Sheets that contain selenium: mean nearest-neighbour distance, layer spacing, energy above the bulk and minimum direct gap

We calculated the mean nearest-neighbour distance, layer spacing, energy above the bulk and minimum direct gap of 7 sheets that contain selenium with r2SCAN+D3(BJ), using the unnamed code. The results are collected in the table.

| crystal | form | mean nearest-neighbour distance (Å) | layer spacing (Å) | energy above the bulk (J/m²) | minimum direct gap (eV) |
|---|---|---|---|---|---|
| Sn3TeSe8 | 2 layers | 2.7235 | 6.33 | 0.30 | 1.1 |
| Ga3In3Te4Se2 | 2 layers | 2.6112 | 7.67 | 0.24 | 1.4 |
| BiSe2 | 2 layers | 2.5737 | 5.01 | 0.53 | 1.5 |
| Ga3InSe4 | 3 layers | 2.4728 | 8.14 | 0.27 | 1.6 |
| WMoSe2S2 | 5 layers | 2.4421 | 6.39 | 0.48 | 1.5 |
| Nb2SeS3Br4 | 3 layers | 2.4263 | 6.49 | 0.27 | 1.5 |
| Al2Se5 | 4 layers | 2.4106 | 6.30 | 0.31 | 1.8 |

The mean nearest-neighbour distance was largest for Sn3TeSe8 (2.7235 Å) and smallest for Al2Se5 (2.4106 Å). In most cases, the crystals with the larger mean nearest-neighbour distance showed the smaller minimum direct gap. Comparing Ga3InSe4 with Nb2SeS3Br4 gave an exception. Ga3InSe4 had a larger mean nearest-neighbour distance, 2.4728 Å against 2.4263 Å, and still a minimum direct gap that was larger, 1.6 eV against 1.5 eV.